In this section I turn to 8 crystals of space group P2/m that contain gold. Their volume per atom, lattice parameter c, lattice parameter b and shear modulus, as listed below, come from calculations with PET-OMAD-S that I carried out in UPET.

| crystal | volume per atom (Å³) | c (Å) | b (Å) | shear modulus (GPa) |
|---|---|---|---|---|
| Al2CuAu | 14.8 | 4.8447 | 2.9083 | 49.67 |
| Cu3AuGe4 | 16.0 | 6.5882 | 3.8888 | 22.75 |
| In4Cu3Au | 19.3 | 7.2208 | 4.2297 | 13.25 |
| Cu3AuSb4 | 19.9 | 7.3379 | 4.2129 | 26.58 |
| Au3PtSn4 | 21.7 | 7.4025 | 4.2705 | 28.42 |
| CuAu3Sn2Sb2 | 21.8 | 7.5480 | 4.2645 | 23.02 |
| CuAu3Sb4 | 22.1 | 7.5361 | 4.3262 | 20.31 |
| Ag3AuSn4 | 22.5 | 7.5034 | 4.3328 | 17.51 |

By and large, volume per atom and lattice parameter c move in the same direction in this table. A counterexample: Ag3AuSn4 (volume per atom 22.5 Å³, lattice parameter c 7.5034 Å) and CuAu3Sn2Sb2 (volume per atom 21.8 Å³, lattice parameter c 7.5480 Å). The volume per atom of Ag3AuSn4 is larger, yet its lattice parameter c is smaller. If I take only the 3 crystals that contain tin, the mean lattice parameter c comes to 7.4846 Å. The remaining crystals give a mean of 6.7055 Å. The lattice parameter c ranges from 4.8447 Å for Al2CuAu to 7.5480 Å for CuAu3Sn2Sb2.